Young's modulus, density and longitudinal speed of sound across a set of crystals of space group P1

I ran SevenNet-0 calculations in SevenNet for 11 crystals of space group P1, and the table gives the resulting Young's modulus, density and longitudinal speed of sound.

```
crystal       Young's modulus (GPa)  density (g/cm³)  longitudinal speed of sound (km/s)
K2Li8TaNbO10                     97            3.757                                 5.6
Hf2TiNbO8                       193            7.766                                 5.7
Mg4SiGeSn2N8                    178            4.411                                 7.2
Al5In3O12                       224            5.666                                 7.2
Si2GeSn3Se12                     21            4.394                                 2.6
Ge3Se5O                          31            4.341                                 3.1
Al10GaInP6N6                     96            3.236                                 6.6
Al3GaIn2P2N4                    102            4.515                                 5.8
Nb4As3P                         136            7.415                                 5.3
BaSr3In4O10                     108            5.679                                 5.2
SiGe2SnO8                        42            3.237                                 3.8
```

Of all the crystals in the table, Hf2TiNbO8 came out with the highest density, 7.766 g/cm³, while Al10GaInP6N6 came out with the lowest density, 3.236 g/cm³. Crystals with a higher density mostly had a higher Young's modulus as well.

This did not hold for Si2GeSn3Se12 compared with Al10GaInP6N6. With a higher density of 4.394 g/cm³ against 3.236 g/cm³, Si2GeSn3Se12 still had a lower Young's modulus, 21 GPa against 96 GPa. Similar density did not mean similar Young's modulus here: Mg4SiGeSn2N8 and Ge3Se5O had 4.411 g/cm³ and 4.341 g/cm³, but 178 GPa and 31 GPa. Averaged over the 3 crystals that contain niobium, the density was 6.313 g/cm³. For the others the mean was 4.435 g/cm³.